6 crystals that contain aluminium listed. Their maximum zone-centre phonon frequency without LO shift and mean nearest-neighbour distance were calculated with AM05, run in SIESTA.

| crystal | structure | max. phonon at Γ, no LO shift (cm⁻¹) | mean nearest-neighbour distance (Å) |
|---|---|---|---|
| AlSb | Pa-3 | 300.0 | 2.656 |
| AlIn2P3 | Imm2 | 423.5 | 2.435 |
| AlIn2As3 | Imm2 | 343.2 | 2.527 |
| AlIn2Sb3 | Imm2 | 304.8 | 2.729 |
| LiAl5S8 | F-43m | 474.0 | 2.327 |
| AlAu2 | I4/mmm | 218.5 | 2.728 |

Largest value of maximum zone-centre phonon frequency without LO shift is for LiAl5S8 (474.0 cm⁻¹). Smallest is for AlAu2 (218.5 cm⁻¹). Most crystals here follow one pattern. The higher the maximum zone-centre phonon frequency without LO shift, the smaller the mean nearest-neighbour distance. A few break it. One case that does not fit: AlIn2Sb3 against AlSb. The maximum zone-centre phonon frequency without LO shift of AlIn2Sb3 is higher (304.8 cm⁻¹ against 300.0 cm⁻¹). Its mean nearest-neighbour distance is larger (2.729 Å against 2.656 Å). Series with one element swapped down its group: AlIn2P3 423.5 cm⁻¹, AlIn2As3 343.2 cm⁻¹, AlIn2Sb3 304.8 cm⁻¹. Each step lowers maximum zone-centre phonon frequency without LO shift.